**Work function and density of states near the Fermi level for films with (001) faces**

We calculated the work function and density of states near the Fermi level of 7 films with (001) faces with PBE, using ABINIT 10.8.3. The values are collected below. Structure relaxation was done earlier, with PBEsol.

```
crystal       crystal structure                    film  work function (eV)  DOS within 0.2 eV of the Fermi level (states/eV per atom)
Yb2SiSb(001)                  –  8 Å, Sb at the surface               3.064                                                      1.409
MoGe2(001)                    –  8 Å, Ge at the surface               4.361                                                      0.692
VC(001)                       –   8 Å, V at the surface               4.189                                                      0.600
VWC2(001)                     –   8 Å, W at the surface               4.396                                                      0.559
WSi2(001)                I4/mmm                  11.7 Å               4.492                                                      0.490
ZrVC2(001)                    –  8 Å, Zr at the surface               4.307                                                      0.482
PtSi(001)                  Pnma                  14.8 Å               4.745                                                      0.347
```

Crystals with a higher density of states near the Fermi level mostly have a smaller work function. Compare VWC2(001) and ZrVC2(001): the density of states near the Fermi level of VWC2(001) is higher (0.559 states/eV per atom against 0.482 states/eV per atom), while its work function of 4.396 eV is larger than the 4.307 eV of ZrVC2(001). At the two ends of the work function range are PtSi(001), with 4.745 eV, and Yb2SiSb(001), with 3.064 eV.